## Point defects in crystals that contain tin: calculated density of states near the Fermi level, change in volume per atom and distance to the site's neighbours

Calculations with LDA in CP2K supply the density of states near the Fermi level, change in volume per atom and distance to the site's neighbours of 10 point defects in crystals that contain tin, and the table collects the results.

```
crystal,crystal structure,defect,DOS within 0.4 eV of the Fermi level (states/eV per atom),change in volume (%),mean distance to neighbours (Å)
Sn2TeSeS2,P3m1,"Sb-doped, −2% biaxial strain in the (0001) plane, cell of 24 atoms",0.28,2.0,2.941
SiGe3Sn2,P3m1,12.5% In,0.12,-0.1,2.565
SiGeSn2,R3m,25% In,0.18,2.1,2.610
SiGe5Sn2,R3m,25% Bi,0.22,2.7,2.751
Si4Ge5Sn,R3m,"Ga-doped, cell of 40 atoms",0.09,0.3,2.397
Ge3Sn,P3m1,11.1% P,0.16,-1.4,2.484
SiGeSn,P-3m1,12.5% P,0.14,-0.2,2.442
Si3Ge3SnC,Pm,8.33% As,0.15,0.4,2.450
Ti2Sn2Te3S5,Pm,20% Cl,0.35,3.5,2.738
CuSn3O4,P4mm,16.7% Al,0.10,0.2,1.836
```

If we order the crystals by change in volume per atom, we see that those with a larger change in volume per atom mostly also have a higher density of states near the Fermi level, though not in every case. A counterexample is provided by Ga-doped Si4Ge5Sn, whose change in volume per atom of 0.3 % is larger than the -1.4 % of Ge3Sn with 11.1% P, while its density of states near the Fermi level (0.09 states/eV per atom) is nevertheless lower than the 0.16 states/eV per atom of Ge3Sn with 11.1% P. CuSn3O4 with 16.7% Al and SiGeSn with 12.5% P also do not follow the pattern, since CuSn3O4 with 16.7% Al has the larger change in volume per atom of the two, 0.2 % to -0.2 %, while its density of states near the Fermi level of 0.10 states/eV per atom is lower than the 0.14 states/eV per atom of SiGeSn with 12.5% P. Ti2Sn2Te3S5 with 20% Cl stands out with a change in volume per atom of 3.5 %, the largest in the table, while the change in volume per atom of Ge3Sn with 11.1% P, at -1.4 %, is the smallest. Among the crystals in the table, 7 contain germanium. Their mean change in volume per atom is 0.5 %, whereas the mean for the others is 1.9 %.